**Calculated density of states near the Fermi level and Fermi velocity of crystals with the bcc structure**

The table lists the density of states near the Fermi level and Fermi velocity of 8 crystals with the bcc structure, calculated with LDA (VWN) in FLEUR. All structures were first relaxed with r2SCAN.

| crystal | DOS within 0.2 eV of the Fermi level (states/eV per atom) | mean Fermi velocity (×10⁵ m/s) |
|---|---|---|
| Ru | 2.0 | 3.6 |
| Ta | 1.4 | 5.9 |
| Mo | 0.6 | 7.9 |
| Sb | 0.6 | 13.9 |
| Cr | 0.7 | 5.4 |
| Nb | 1.6 | 5.5 |
| Zr | 1.8 | 4.0 |
| Ag | 0.3 | 13.6 |

The highest Fermi velocity belongs to Sb, at 13.9 ×10⁵ m/s. The lowest belongs to Ru, at 3.6 ×10⁵ m/s. The density of states near the Fermi level tends to be lower where the Fermi velocity is higher. Counterexample: Ta and Cr. Fermi velocity: 5.9 ×10⁵ m/s and 5.4 ×10⁵ m/s. Density of states near the Fermi level: 1.4 states/eV per atom and 0.7 states/eV per atom. So Ta has the higher Fermi velocity and yet the higher density of states near the Fermi level.